Below are calculated effective electron mass and minimum direct gap for 11 crystals of three elements. The values come from PBE+rVV10L+U calculations run in VASP. All calculations start from structures previously relaxed with PBEsol.

| crystal | structure | electron mass (mₑ) | minimum direct gap (eV) |
|---|---|---|---|
| TiSi3O8 | C2 | 5.71 | 5.0 |
| Si3SnO8 | C2 | 0.69 | 3.5 |
| ZrSi3O8 | C2 | 0.64 | 5.1 |
| HfSi3O8 | C2 | 0.59 | 5.0 |
| Si3GeO8 | C2 | 0.59 | 4.5 |
| MgGeN2 | R-3m | 0.40 | 2.9 |
| Na5Br2Cl3 | Immm | 0.36 | 4.3 |
| ZnGeN2 | R-3m | 0.35 | 1.3 |
| Cu5Br2Cl3 | Immm | 0.23 | 1.5 |
| Ag5Br2Cl3 | Immm | 0.23 | 0.8 |
| CdGeN2 | R-3m | 0.11 | 1.0 |

The effective electron mass ranges from 0.11 mₑ for CdGeN2 to 5.71 mₑ for TiSi3O8. The minimum direct gap follows the effective electron mass in most cases: a larger effective electron mass, a larger minimum direct gap.

Si3SnO8 and HfSi3O8 do not follow this: Si3SnO8 has the larger effective electron mass (0.69 mₑ against 0.59 mₑ), but its minimum direct gap is smaller (3.5 eV against 5.0 eV). Replacing one element by the next one down its group lowers the effective electron mass each time: TiSi3O8 5.71 mₑ, ZrSi3O8 0.64 mₑ, HfSi3O8 0.59 mₑ.